## Calculated maximum gap near the Fermi level and maximum atomic spin moment for point defects in crystals that contain magnesium

We calculate the maximum gap near the Fermi level and maximum atomic spin moment of 14 point defects in crystals that contain magnesium with rSCAN, using VASP, and collect the results below. The structures are relaxed with r2SCAN first and then used as they are.

\begin{tabular}{lrrrr}
\hline
crystal & crystal structure & defect & max. gap near the Fermi level (eV) & max. spin moment of an atom (μB) \\
\hline
MgSiN2 & I-42d & Si-on-N antisite, cell of 32 atoms & 0.71 & 0.2 \\
Mg2SiGeN4 & Pc & 12.5\% S & 2.64 & 0.1 \\
MgSe2 & Pa-3 & I-doped, cell of 24 atoms & 0.80 & 0.4 \\
MgGeO3 & R-3 & Mn-doped, cell of 40 atoms & 2.30 & 4.5 \\
MgZnCd2S4 & P3m1 & Zn vacancy, cell of 31 atoms & 1.71 & 0.4 \\
MgZnO2 & Cm & Mg vacancy (site 1 of 3), cell of 35 atoms & 2.37 & 0.3 \\
Mg5ZnO6 & C2/m & Mg vacancy (site 3 of 3), cell of 23 atoms & 4.51 & 0.3 \\
MgScGaO4 & Imma & Ga vacancy, cell of 27 atoms & 3.02 & 0.4 \\
MgO2 & Pa-3 & Br-doped, cell of 48 atoms & 1.95 & 0.5 \\
MgMoO4 & P2/c & 12.5\% P & 0.95 & 0.8 \\
Mg2SiO4 & P-3m1 & Ga-doped, cell of 42 atoms & 5.21 & 0.2 \\
MgCr2O4 & I4\_1/amd & H interstitial, cell of 29 atoms & 0.94 & 3.5 \\
Mg2Zr3O8 & P6\_3mc & Mg-on-Zr antisite, cell of 26 atoms & 2.94 & 0.7 \\
MgTe & NiAs type & Bi-doped, cell of 48 atoms & 0.95 & 0.2 \\
\hline
\end{tabular}

Mn-doped MgGeO3 tops the table in maximum atomic spin moment with 4.5 μB. Mg2SiGeN4 with 12.5% S sits at the bottom with 0.1 μB. In this set the maximum gap near the Fermi level does not follow the maximum atomic spin moment in any clear way.